The table lists 10 crystals of space group P-3m1 that contain nitrogen together with their elastic constant C13, elastic constant C33, lattice parameter a and elastic constant C12, calculated with PBEsol in the unnamed plane-wave code.

\begin{tabular}{lrrrr}
\hline
crystal & C13 (GPa) & C33 (GPa) & a (Å) & C12 (GPa) \\
\hline
ZrVN2 & 218 & 586.01 & 2.937 & 86.0 \\
YSc2N3 & 96 & 400.81 & 3.254 & 100.1 \\
Sc2AlN3 & 97 & 483.97 & 3.075 & 125.0 \\
Al2InN3 & 85 & 531.04 & 3.003 & 133.5 \\
HfNb2CN2 & 217 & 474.36 & 3.152 & 152.5 \\
Zr2SiN3 & 181 & 433.99 & 2.992 & 152.9 \\
Ti3Mo3C2N4 & 203 & 681.47 & 2.908 & 175.0 \\
Nb4Ru2CN & 178 & 463.52 & 3.043 & 193.4 \\
ZrMo3N4 & 210 & 760.33 & 2.878 & 195.2 \\
Nb2N3 & 186 & 747.85 & 3.006 & 197.8 \\
\hline
\end{tabular}

A larger lattice parameter a goes, as a rule, with a lower elastic constant C33. An exception is Sc2AlN3 compared with Zr2SiN3. Although Sc2AlN3 has the larger lattice parameter a, 3.075 Å against 2.992 Å, its elastic constant C33 of 483.97 GPa is higher than the 433.99 GPa of Zr2SiN3. Another case of this kind concerns Nb2N3 and ZrVN2. Although the lattice parameter a of Nb2N3 (3.006 Å) is larger than that of ZrVN2 (2.937 Å), the elastic constant C33 of Nb2N3, 747.85 GPa, is higher than the 586.01 GPa found for ZrVN2. Averaged over the 3 crystals that contain zirconium, the lattice parameter a is 2.936 Å, compared with 3.063 Å for the others.